Computed mean nearest-neighbour distance, transverse speed of sound, density and shear modulus of crystals that contain titanium

MACE was used to compute the mean nearest-neighbour distance, transverse speed of sound, density and shear modulus of 8 crystals that contain titanium with MACE-MPA-0. The table collects the results.

```
crystal,structure,mean nearest-neighbour distance (Å),transverse speed of sound (km/s),density (g/cm³),shear modulus (GPa)
ZrTi3N4O2,Amm2,1.914,3.14,3.5,34.49
TiO2,rutile,1.960,5.00,4.1,103.61
SrTiRu2Si2,P4mm,2.578,2.26,5.4,27.82
Ti3VSi4Ge4,Imm2,2.653,3.14,5.6,55.14
Ti2TaRuO8,Immm,1.985,3.70,6.3,85.83
Ti2NbN3,C2/m,2.117,4.63,6.4,137.24
Ba4ZrHf2TiO12,P4/mmm,2.234,3.65,7.1,94.11
Ba3Hf2TiO9,P-3m1,2.221,3.59,7.5,96.36
```

Sort the crystals by shear modulus, and the transverse speed of sound mostly climbs along with it. The tendency does not hold for Ba3Hf2TiO9 and Ti2TaRuO8. With 96.36 GPa against 85.83 GPa, Ba3Hf2TiO9 has the higher shear modulus, but with 3.59 km/s against 3.70 km/s, its transverse speed of sound is lower.